Calculated electron affinity and minimum direct gap for films with (10-11) faces

This table records the calculated electron affinity and minimum direct gap for 8 films with (10-11) faces. All calculations were done with r2SCAN in VASP 6.6.1. All structures used here had first been relaxed with PBE.

| crystal | crystal structure | film | electron affinity (eV) | minimum direct gap (eV) |
|---|---|---|---|---|
| C(10-11) | P6_3/mmc | 12.5 Å, H-capped | 0.44 | 2.631 |
| NaSbO3(10-11) | R-3 | 18.0 Å | 4.41 | 2.259 |
| Lu2O3(10-11) | P-3m1 | 10.9 Å | 1.77 | 0.210 |
| BaAg2S2(10-11) | P-3m1 | 13.5 Å | 3.71 | 1.255 |
| CaZn2Sb2(10-11) | P-3m1 | 6.9 Å | 3.62 | 1.091 |
| Rb2O(10-11) | R-3m | 18.2 Å | 1.13 | 0.534 |
| K3P(10-11) | P6_3/mmc | 8.9 Å | 1.87 | 0.192 |
| BaCd2As2(10-11) | P-3m1 | 10.6 Å | 2.87 | 0.996 |

Of the crystals in the table, C(10-11) had the largest minimum direct gap, at 2.631 eV, and K3P(10-11) the smallest minimum direct gap, at 0.192 eV. No clear connection between the minimum direct gap and the electron affinity was found in this set.